Films with (110) faces that contain nitrogen: ionisation energy and electron affinity

This table collects calculated ionisation energy and electron affinity for 13 films with (110) faces that contain nitrogen, obtained with PBEsol as implemented in Quantum ESPRESSO.

| crystal | crystal structure | film | ionisation energy (eV) | electron affinity (eV) |
|---|---|---|---|---|
| BaLi4N2(110) | I4_1/amd | 6.8 Å | 1.93 | 1.9 |
| Ca2AuN(110) | Cmcm | 6.8 Å | 2.57 | 2.5 |
| YScN2(110) | P4/mmm | 7.0 Å | 3.17 | 3.1 |
| YSc2N3(110) | I4/mmm | 6.9 Å | 3.21 | 3.2 |
| ScN(110) | rock salt | 6.3 Å | 3.48 | 2.6 |
| Sc2In3N5(110) | – | 8 Å, Sc at the surface | 3.65 | 3.6 |
| YScInN3(110) | I4mm | 9.3 Å | 3.73 | 2.8 |
| ScInN2(110) | P4/mmm | 11.4 Å | 3.85 | 3.8 |
| Sc4InN5(110) | I4/mmm | 6.8 Å | 3.87 | 2.9 |
| Sc3InN4(110) | P4/mmm | 11.3 Å | 3.98 | 3.1 |
| Ga2AsN(110) | C2/m | 3.4 Å | 4.62 | 4.2 |
| In2BN3(110) | – | 11 Å, B at the surface | 6.03 | 5.9 |
| BN(110) | zinc blende | 7.6 Å | 6.63 | 4.3 |

On the whole, the ionisation energy follows the electron affinity, with a larger electron affinity usually accompanied by a higher ionisation energy. For YSc2N3(110) and YScInN3(110), the tendency is reversed. Although YSc2N3(110) has the larger electron affinity (3.2 eV against 2.8 eV), its ionisation energy of 3.21 eV is lower than that of YScInN3(110), 3.73 eV. For ionisation energy, the extremes are BN(110) with 6.63 eV and BaLi4N2(110) with 1.93 eV.